This table holds the maximum atomic spin moment and substitution energy of 14 iron-doped crystals that contain cobalt. The numbers come from PBEsol calculations run in the unnamed code.

```
crystal,crystal structure,defect,max. spin moment of an atom (μB),substitution energy (eV)
Co2Si,Pnma,"Fe-doped, cell of 24 atoms",0.23,0.30
TiAlCo2,Heusler,"Fe-doped, cell of 32 atoms",0.56,0.14
NbAlCo2,Heusler,"Fe-doped, cell of 32 atoms",1.00,0.13
CoSi2,fluorite,"Fe-doped, cell of 48 atoms",1.83,1.21
LiCo2,P6_3/mmc,"Fe-doped, cell of 36 atoms",2.44,0.03
Co,hcp,"Fe-doped, cell of 36 atoms",2.46,0.17
MnAlCo2,Heusler,"Fe-doped, cell of 32 atoms",2.65,-0.04
CoRh,Amm2,"Fe-doped, −1.2% biaxial strain in the (10-10) plane, cell of 32 atoms",2.68,-0.06
CoCu2SnS4,I-42m,"Fe-doped, cell of 32 atoms",2.81,-0.12
LaCoO3,R-3c,"Fe-doped, cell of 40 atoms",2.94,-1.05
MnCo2Sn,Heusler,"Fe-doped, cell of 32 atoms",3.14,0.44
MgCo3O4,P2/m,"Fe-doped, cell of 32 atoms",3.26,-0.64
Li4Co3OF8,Cm,"Fe-doped, cell of 48 atoms",3.47,-0.65
CoF2,P4_2/mnm,"Fe-doped, −1.6% biaxial strain in the (001) plane, cell of 24 atoms",3.50,-0.58
```

Compare the maximum atomic spin moment and substitution energy columns. Mostly, where the maximum atomic spin moment is larger, the substitution energy is lower. Not all crystals follow it. Fe-doped MnCo2Sn has a larger maximum atomic spin moment than Fe-doped LiCo2, 3.14 μB versus 2.44 μB. Its substitution energy, however, is higher: 0.44 eV versus 0.03 eV.

Compare Fe-doped CoF2 with Fe-doped LaCoO3 as well. The maximum atomic spin moment is 3.50 μB for Fe-doped CoF2 and 2.94 μB for Fe-doped LaCoO3. So Fe-doped CoF2 has the larger maximum atomic spin moment. But the substitution energy of Fe-doped CoF2 (−0.58 eV) is higher than that of Fe-doped LaCoO3 (−1.05 eV). This is a further exception. 3 crystals in the table contain oxygen. Their mean substitution energy is −0.78 eV. For the others, the mean is 0.15 eV. Of all crystals in the table, Fe-doped CoSi2 has the highest substitution energy (1.21 eV). Fe-doped LaCoO3 has the lowest substitution energy (−1.05 eV). Each defect is neutral. Its energy counts atoms that are exchanged with the pure elements.